Table of ionisation energy and band gap for films with (010) faces

I calculated the ionisation energy and band gap of 9 films with (010) faces with PBE, using SIESTA, and put the results in the table below.

```
crystal          crystal structure              film  ionisation energy (eV)  band gap (eV)
SiGe5(010)                    Imm2  12.1 Å, H-capped                    4.34           0.76
AlGa5As6(010)                   Cm             6.1 Å                    5.03           0.40
Ta2O5(010)                    Cmmm            13.0 Å                    5.33           0.88
GaInN2(010)                     Cm             6.8 Å                    5.41           0.93
MgZnCd2Te4(010)                 Cm             4.6 Å                    5.47           2.48
Si2GeN4(010)                P2_1/m             7.5 Å                    5.67           0.87
Ag2S(010)                     Cmcm             3.7 Å                    5.80           2.29
LuTaO4(010)                   C2/c            10.9 Å                    6.91           3.54
HfSiO4(010)                   Cmmm            13.1 Å                    7.09           1.52
```

I see a tendency for a higher ionisation energy to come with a larger band gap, with a few entries that don't follow it. It doesn't hold for every pair. For Si2GeN4(010) I get an ionisation energy of 5.67 eV and a band gap of 0.87 eV, for GaInN2(010) an ionisation energy of 5.41 eV and a band gap of 0.93 eV, so Si2GeN4(010) has the higher ionisation energy but its band gap is smaller.

GaInN2(010) and MgZnCd2Te4(010) are a good example that a similar ionisation energy doesn't mean a similar band gap. The ionisation energy values are 5.41 eV and 5.47 eV, the band gap values 0.93 eV and 2.48 eV. The mean ionisation energy is 6.44 eV among the 3 crystals that contain oxygen, against 5.29 eV among those that don't.